The rows hold 12 crystals of space group Cmcm. Their transverse speed of sound and formation energy are calculated values, obtained with PET-OMAD-S in UPET. Mean atomic mass comes from the formula alone, not from the calculations.

```
crystal    transverse speed of sound (km/s)  formation energy (eV/atom)  mean atomic mass (u)
Hf3AlC                                  2.7                      −0.641                114.89
Hf3AlN                                  2.7                      −1.041                115.29
ZrPt                                    2.0                      −1.094                143.15
YGa                                     2.6                      −0.697                 79.31
Pb3SeS2                                 1.7                      −0.537                127.45
CaSi                                    4.1                      −0.592                 34.08
ScZrBC2                                 4.2                      −0.689                 34.20
BaPd                                    1.4                      −0.476                121.88
TiNb2N3                                 4.5                      −1.527                 45.95
Pt6Si2Ge                                1.9                      −0.630                144.36
YSc2In2N5                               4.2                      −1.084                 47.85
NaAgS                                   1.8                      −0.567                 54.31
```

Sort the rows by mean atomic mass, and the transverse speed of sound mostly falls. Hf3AlN and NaAgS go against this. Hf3AlN has the higher mean atomic mass (115.29 u against 54.31 u) but the higher transverse speed of sound (2.7 km/s against 1.8 km/s).

TiNb2N3 has the highest transverse speed of sound in the table, 4.5 km/s. BaPd has the lowest transverse speed of sound, 1.4 km/s. Averaged over the 3 crystals that contain nitrogen, the transverse speed of sound is 3.8 km/s. Over all other crystals it is 2.5 km/s.